Calculated values of formation energy and mean nearest-neighbour distance for crystals of space group C2/m

Using MACE-MPA-0 in MACE 0.3.16, we calculate the formation energy and mean nearest-neighbour distance for each of 14 crystals of space group C2/m. The table shows the values.

| crystal | formation energy (eV/atom) | mean nearest-neighbour distance (Å) |
|---|---|---|
| Ba2LaRuO6 | -2.5211 | 2.1854 |
| MgCu6O7 | -0.8606 | 2.0416 |
| Co4PtSi10 | -0.4779 | 2.3197 |
| Co4NiSi10 | -0.4774 | 2.3180 |
| CoNi4 | -0.0027 | 2.4834 |
| Ba2LaSbO6 | -2.7771 | 2.2143 |
| HfZnTl2S4 | -0.8776 | 2.6348 |
| CdSnO3 | -1.5064 | 2.0747 |
| TiTa2Nb2N5 | -1.1377 | 2.1485 |
| Al2Ni | -0.2880 | 2.4935 |
| LaYRu4As4 | -0.7396 | 2.5976 |
| Ge2SnTe3 | -0.1644 | 3.0345 |
| Cr3Te4 | -0.2124 | 2.7561 |
| ZnPb4Te5 | -0.3562 | 3.0538 |

Sorting the rows by formation energy shows that the mean nearest-neighbour distance mostly grows along with it, so a higher formation energy tends to mean a larger mean nearest-neighbour distance. MgCu6O7 and Ba2LaSbO6 go against this tendency: MgCu6O7 has the higher formation energy (-0.8606 eV/atom against -2.7771 eV/atom), yet its mean nearest-neighbour distance is smaller, 2.0416 Å against 2.2143 Å. CoNi4 has the highest formation energy in the table, -0.0027 eV/atom, and Ba2LaSbO6 has the lowest formation energy, -2.7771 eV/atom. A close match in formation energy (-0.8606 eV/atom for MgCu6O7, -0.8776 eV/atom for HfZnTl2S4) does not carry over to the mean nearest-neighbour distance, which is 2.0416 Å for MgCu6O7 and 2.6348 Å for HfZnTl2S4.